## Results for crystals of three elements: Fermi velocity and density of states near the Fermi level

The table lists the Fermi velocity and density of states near the Fermi level of 8 crystals of three elements, which we calculate with rVV10 in Quantum ESPRESSO. We take the crystal structures as relaxed with r2SCAN and do not relax them again.

```
crystal     structure  mean Fermi velocity (×10⁵ m/s)  DOS within 0.2 eV of the Fermi level (states/eV per atom)
TaWSi2           R-3m                            4.60                                                      0.735
LiPtSi   half-Heusler                            8.22                                                      0.444
GeSnPb2         P-4m2                            6.98                                                      0.216
MgGaIn2         I-4m2                           12.45                                                      0.388
TaMoSi2          R-3m                            3.69                                                      0.900
HgPtSi   half-Heusler                            8.33                                                      0.472
MgGaCu2         I-4m2                            8.54                                                      0.313
CuSbS2            R3m                            4.55                                                      0.562
```

The table shows a tendency for the density of states near the Fermi level to decrease as the Fermi velocity increases. MgGaIn2 departs from this tendency. Its Fermi velocity is higher than that of GeSnPb2 (12.45 ×10⁵ m/s against 6.98 ×10⁵ m/s), but its density of states near the Fermi level is higher (0.388 states/eV per atom against 0.216 states/eV per atom). For the 4 crystals that contain silicon, the mean density of states near the Fermi level is 0.638 states/eV per atom, compared with 0.370 states/eV per atom for the rest.